For 10 crystals that contain gallium, the band gaps were obtained from LAK calculations carried out in VASP, and the results are compiled below. All calculations were carried out on structures previously relaxed with r2SCAN. Unlike the other quantities, the mean atomic mass is fixed by the chemical formula and requires no calculation.

| crystal | structure | mean atomic mass (u) | band gap (eV) |
|---|---|---|---|
| Zr10AlGaSb6 | P-31m | 96.64 | 0.000 |
| AlGa6InSb8 | F-43m | 95.89 | 0.583 |
| Al2GaBiAs2 | I-4m2 | 80.42 | 0.945 |
| SrAl2GaAs | P3m1 | 57.25 | 0.000 |
| Ti3Ga | P6_3/mmc | 53.33 | 0.000 |
| AlGa3As2N2 | Cmm2 | 51.75 | 0.000 |
| GaCuS2 | P-4m2 | 49.35 | 1.215 |
| YGaO3 | R-3c | 41.33 | 5.301 |
| GaCuO2 | R-3m | 41.32 | 1.438 |
| GaAlP2 | P3m1 | 39.66 | 2.217 |

A broad inverse correlation between band gap and mean atomic mass is observed, with a larger band gap mostly going together with a lower mean atomic mass. One counterexample is found in Al2GaBiAs2, whose band gap is larger than that of AlGa3As2N2 (0.945 eV against 0.000 eV) while its mean atomic mass is higher (80.42 u against 51.75 u). The trend is also broken by AlGa6InSb8 and Ti3Ga, since the band gap of AlGa6InSb8 (0.583 eV) is larger than that of Ti3Ga (0.000 eV), while the mean atomic mass of AlGa6InSb8 (95.89 u) is higher than that of Ti3Ga (53.33 u).